Shear modulus, Poisson's ratio and volume per atom across a set of crystals that contain oxygen

Using MACE 0.3.16 with MACE-MPA-0, the shear modulus, Poisson's ratio and volume per atom were calculated for 9 crystals that contain oxygen, and the results are gathered in the table.

| crystal | structure | shear modulus (GPa) | Poisson's ratio | volume per atom (Å³) |
|---|---|---|---|---|
| Cd2HgO3 | R-3m | 18 | 0.409 | 15.8 |
| Zr3Hf2O10 | I4/mmm | 90 | 0.331 | 11.2 |
| BaTiAl2O6 | P4/mmm | 81 | 0.295 | 10.7 |
| TaVO4 | P2_1/c | 93 | 0.300 | 11.5 |
| BaSrLi8B4O12 | Cmmm | 30 | 0.303 | 11.5 |
| TiAlBi2O6 | R3 | 43 | 0.334 | 12.1 |
| Zn4Si3GeO12 | R3 | 116 | 0.268 | 9.0 |
| MgCdO2 | P4/mmm | 64 | 0.300 | 12.0 |
| Cd2GeSn2O8 | C2/m | 36 | 0.352 | 14.3 |

- Broadly, crystals with a larger volume per atom also tend to have a higher Poisson's ratio.
- MgCdO2 does not fit this tendency: its volume per atom is larger than that of Zr3Hf2O10 (12.0 Å³ against 11.2 Å³), yet its Poisson's ratio is lower (0.300 against 0.331).
- Of all entries, Cd2HgO3 shows the highest Poisson's ratio, 0.409, and Zn4Si3GeO12 the lowest, 0.268.
- On average, the Poisson's ratio comes to 0.354 for the 3 crystals that contain cadmium and to 0.305 for the others.